# Minimum direct gaps of crystals of four elements

The following table contains calculated values: the minimum direct gaps of 6 crystals of four elements, obtained with LDA in GPAW 26.7.0. All structures were first relaxed with PBE, and the calculations were then performed on them. The column with the mean atomic mass requires no calculation, since it is determined by the formula alone.

```json
[
  {"crystal": "SrHfAl6O12 (C2)", "minimum direct gap (eV)": 3.3, "mean atomic mass (u)": 31.00},
  {"crystal": "SiGe2SnO8 (P3)", "minimum direct gap (eV)": 2.9, "mean atomic mass (u)": 35.00},
  {"crystal": "LaTaPb2O6 (R3)", "minimum direct gap (eV)": 2.3, "mean atomic mass (u)": 83.03},
  {"crystal": "ZrHfTi2O8 (P-4m2)", "minimum direct gap (eV)": 2.3, "mean atomic mass (u)": 41.12},
  {"crystal": "Cs2LaLuS4 (C2/m)", "minimum direct gap (eV)": 2.1, "mean atomic mass (u)": 88.49},
  {"crystal": "K2NaAlAs2 (Ibam)", "minimum direct gap (eV)": 1.0, "mean atomic mass (u)": 46.34}
]
```

As the mean atomic mass increases, the minimum direct gap mostly decreases. Not every pair follows this pattern. For LaTaPb2O6 the mean atomic mass is 83.03 u and for K2NaAlAs2 it is 46.34 u, so LaTaPb2O6 has the higher mean atomic mass, yet the minimum direct gap of LaTaPb2O6, 2.3 eV, is larger than the 1.0 eV of K2NaAlAs2.